Calculated degree of spin polarisation near the Fermi level, maximum atomic spin moment and density of states near the Fermi level of crystals that contain titanium

Calculations with LDA in CP2K give the degree of spin polarisation near the Fermi level, maximum atomic spin moment and density of states near the Fermi level of the 11 crystals that contain titanium listed in the table below. The mean atomic mass needs no calculation of this kind, since the formula determines it.

| crystal | structure | mean atomic mass (u) | degree of spin polarisation (%) | max. spin moment of an atom (μB) | DOS within 0.2 eV of the Fermi level (states/eV per atom) |
|---|---|---|---|---|---|
| TiMnPb2O6 | P4/mmm | 61.32 | 94 | 2.84 | 0.154 |
| YTiO3 | R3c | 36.95 | 50 | 0.83 | 0.392 |
| TiFeO3 | R3c | 30.34 | 100 | 3.72 | 0.441 |
| TiCo2Sn | Heusler | 71.11 | 27 | 0.97 | 0.453 |
| TiAlO3 | R3c | 24.57 | 97 | 1.01 | 0.481 |
| KTiPBr | R3m | 49.46 | 78 | 0.98 | 0.522 |
| TiVO3 | R3c | 29.36 | 61 | 1.30 | 0.532 |
| TiGaO3 | R3c | 33.12 | 97 | 0.98 | 0.540 |
| KTiPI | R3m | 61.21 | 82 | 1.00 | 0.587 |
| NaTiSeS | Pmm2 | 45.47 | 73 | 1.04 | 0.661 |
| TiCu | CsCl type | 55.71 | 4 | 0.66 | 1.089 |

The degree of spin polarisation near the Fermi level tends to follow the maximum atomic spin moment. Crystals whose maximum atomic spin moment is larger mostly show a higher degree of spin polarisation near the Fermi level, though not in every case. Exceptions exist, and TiVO3 and TiGaO3 provide one. Although TiVO3 has the larger maximum atomic spin moment of the two, 1.30 μB against 0.98 μB, its degree of spin polarisation near the Fermi level of 61 % is lower than that of TiGaO3, 97 %. The maximum atomic spin moment spans a range from 0.66 μB for TiCu up to 3.72 μB for TiFeO3.